### Crystals of space group C2/m: net spin moments per atom

The table lists net spin moments per atom for 15 crystals of space group C2/m, calculated with PBE in SIESTA 5.4.2. Structures used here come from an earlier relaxation with PBEsol. Mean atomic masses are derived from the formulas, not from the calculations.

```
crystal,net moment per atom (μB),mean atomic mass (u)
Fe2Ni5,1.20,57.88
Co5NiIr2,1.15,92.22
Co3NiIr2,0.96,103.32
Co6Ir,1.41,77.97
Co3Cu2,0.98,60.78
Li3NbV3O8,0.12,26.30
Ni2Cu2Ru,0.42,69.11
Ta3V2CrC6,0.12,64.07
Ni2Rh3Ru,0.14,87.86
Hf3CrN4,0.10,80.44
FeAgS2O8,0.42,29.65
LiFeS2O8,0.42,21.24
FeNiO2,0.00,36.63
ZrVCo4Si4,0.09,49.02
Ni2Pt3Ru,0.38,133.95
```

The largest net spin moment per atom in the table belongs to Co6Ir (1.41 μB), the smallest to FeNiO2 (0.00 μB). Within this set, mean atomic mass does not follow net spin moment per atom in any clear way. Of the crystals listed, 3 contain iridium. Their mean net spin moment per atom is 1.17 μB, against 0.37 μB for the others.